This entry collects density of states near the Fermi level and defect formation energy of 9 nitrogen vacancies in crystals that contain nitrogen. We calculated everything with r2SCAN, using VASP.

```
crystal,crystal structure,defect,DOS within 0.4 eV of the Fermi level (states/eV per atom),defect formation energy (eV)
Ga2In2AsN3,R3m,"N vacancy (next to 1 Ga and 3 In), cell of 31 atoms",0.12,2.2
ZrHfCN,P3m1,"N vacancy, cell of 35 atoms",0.29,2.9
Sc4InN3,P6_3/mmc,"N vacancy (site 2 of 2), cell of 47 atoms",0.29,5.0
Ti3Nb2CN4,Cm,"N vacancy (site 4 of 4), cell of 29 atoms",0.39,2.7
RuWN,P4/nmm,"N vacancy, cell of 23 atoms",0.66,0.6
Nb2CN,Imm2,"N vacancy, cell of 31 atoms",0.47,3.7
Zr2HfTiN4,P2/m,"N vacancy (next to 1 Hf, 2 Ti and 3 Zr), cell of 31 atoms",0.36,3.3
HfTaNb4N6,Amm2,"N vacancy (next to 1 Hf, 3 Nb and 2 Ta), cell of 23 atoms",0.28,3.1
TaNbN,P31m,"N vacancy (site 2 of 2), cell of 26 atoms",0.43,3.8
```

The density of states near the Fermi level of the N vacancy in RuWN is highest in the table at 0.66 states/eV per atom, while that of the N vacancy in Ga2In2AsN3 is lowest at 0.12 states/eV per atom. Knowing the defect formation energy here doesn't tell you much about the density of states near the Fermi level.